This table contains 11 point defects in crystals that contain chlorine and their gap between filled and empty levels and maximum atomic spin moment, each calculated with HSE06 in VASP. Structural relaxation preceded these calculations and was carried out with r2SCAN.

| crystal | crystal structure | defect | gap between filled and empty levels (eV) | max. spin moment of an atom (μB) |
|---|---|---|---|---|
| CdHClO | P6_3mc | N-doped, cell of 32 atoms | 0.00 | 0.543 |
| CoH4Cl2O2 | C2/m | 25% Te | 0.00 | 2.627 |
| Na3ClO | Pm-3m | Te-doped, cell of 40 atoms | 0.46 | 0.278 |
| Rb3Cr2Cl9 | P6_3/mmc | Ta-doped, cell of 28 atoms | 0.58 | 3.271 |
| NaAgCl2 | P3m1 | 11.1% Cd | 0.60 | 0.364 |
| PbCl2 | Pnma | Tl-doped, cell of 24 atoms | 0.82 | 0.366 |
| Li6VCl8 | Fm-3m | Cl vacancy (6-fold site), cell of 29 atoms | 0.97 | 2.656 |
| ThCs2Cl6 | P-3m1 | Cl vacancy, cell of 26 atoms | 1.42 | 0.347 |
| Rb2SnBr3Cl3 | Fmm2 | Cl interstitial, cell of 37 atoms | 1.62 | 0.507 |
| CsNiCl3 | P6_3/mmc | 25% Cu | 2.62 | 1.650 |
| InCl3 | – | Ti-doped, sheet, cell of 32 atoms | 2.81 | 0.887 |

No consistent relation between the maximum atomic spin moment and the gap between filled and empty levels is apparent here. Averaged over the 3 crystals that contain oxygen, the gap between filled and empty levels is 0.15 eV, against 1.43 eV for the rest.